# The mean nearest-neighbour distance and formation energy of crystals of space group Cm that contain selenium

This table gives calculated values of the mean nearest-neighbour distance and formation energy for 17 crystals of space group Cm that contain selenium, with every calculation done in VASP 6.6.1 at the PBE+D3(BJ) level.

| crystal | mean nearest-neighbour distance (Å) | formation energy (eV/atom) |
|---|---|---|
| Sb6Te4Se3S2 | 2.87 | -0.212 |
| Re4TeSe4S3 | 2.45 | -0.257 |
| TaNbV2Se10 | 2.31 | -0.319 |
| GeSn2Se4S2 | 2.58 | -0.327 |
| Sn4TeSe6S | 2.72 | -0.338 |
| Ga3In5Te3Se5 | 2.62 | -0.391 |
| Al2TeSe | 2.52 | -0.450 |
| In2SeS | 2.58 | -0.528 |
| AlGa4InSe3S3 | 2.40 | -0.640 |
| TaWSe4 | 2.55 | -0.672 |
| HfTaPtSe6 | 2.55 | -0.753 |
| Sc2Sb2Te3Se3 | 2.78 | -0.774 |
| W2MoSe3S3 | 2.45 | -0.783 |
| Nb3Se5S | 2.53 | -0.907 |
| Nb4Se5S3 | 2.51 | -0.967 |
| NbWSeS3 | 2.44 | -0.971 |
| Sc4Te3Se3 | 2.77 | -1.314 |

The two ends of the range of formation energy are Sb6Te4Se3S2, with the highest formation energy of -0.212 eV/atom, and Sc4Te3Se3, with the lowest formation energy of -1.314 eV/atom. The formation energy does not follow the mean nearest-neighbour distance in any obvious pattern across this set of crystals.